For 15 crystals with the rutile structure, the density of states near the Fermi level, lattice parameter c and volume per atom were computed at the PBE level in VASP and are listed here. The column for mean atomic mass came from the formula alone, not from the calculations.

```
crystal  DOS within 0.2 eV of the Fermi level (states/eV per atom)  mean atomic mass (u)  c (Å)  volume per atom (Å³)
IrSe2                                                          1.1                 116.7  3.942                 21.28
CuO2                                                           1.0                  31.8  2.990                  9.85
IrS2                                                           1.0                  85.4  3.721                 17.90
GeTe2                                                          0.9                 109.3  4.201                 31.42
PdO2                                                           0.8                  46.1  3.189                 11.10
RhO2                                                           0.7                  45.0  3.110                 10.63
GeSe2                                                          0.5                  76.9  3.806                 24.50
VO2                                                            0.5                  27.6  2.843                  9.97
IrO2                                                           0.5                  74.7  3.189                 10.95
RuSe2                                                          0.5                  86.3  3.863                 20.62
TaO2                                                           0.4                  71.0  2.884                 12.00
RuS2                                                           0.4                  55.1  3.663                 17.51
Mg2B                                                           0.4                  19.8  3.160                 17.61
Hg2B                                                           0.3                 137.3  3.403                 19.35
MnO2                                                           0.2                  29.0  2.876                  9.42
```

- The volume per atom was largest for GeTe2 (31.42 Å³) and smallest for MnO2 (9.42 Å³).
- As a tendency, a larger lattice parameter c went with a larger volume per atom in this table.
- The trend did not hold for RhO2 and TaO2: RhO2 had the larger lattice parameter c (3.110 Å, against 2.884 Å for TaO2), but its volume per atom, 10.63 Å³, was smaller than that of TaO2, 12.00 Å³.
- We split the table into the 7 crystals that contain oxygen and the rest. Their mean volumes per atom were 10.56 Å³ and 21.27 Å³.